**Density of states near the Fermi level and work function of films with (0001) faces**

Each row is one of 6 films with (0001) faces, with its calculated density of states near the Fermi level and work function. The method was r2SCAN+SOC, and the program was VASP 6.6.1. The structures were relaxed beforehand with PBEsol.

| crystal | crystal structure | film | DOS within 0.2 eV of the Fermi level (states/eV per atom) | work function (eV) |
|---|---|---|---|---|
| Li2Mn(0001) | – | 15 Å, Mn at the surface | 0.5 | 3.6 |
| Li2Mg(0001) | – | 15 Å, Mg at the surface | 0.5 | 4.0 |
| Li(0001) | – | 15 Å, Li at the surface | 0.5 | 3.3 |
| Li2Ag(0001) | – | 15 Å, Ag at the surface | 0.4 | 3.9 |
| Ge(0001) | P6_3/mmc | 5.0 Å | 0.3 | 4.3 |
| Ru(0001) | hcp | 8.5 Å | 1.1 | 5.0 |

Ru(0001) has the largest work function in the table, 5.0 eV. Li(0001) has the smallest work function, 3.3 eV. Work function and density of states near the Fermi level show no clear relation in this table.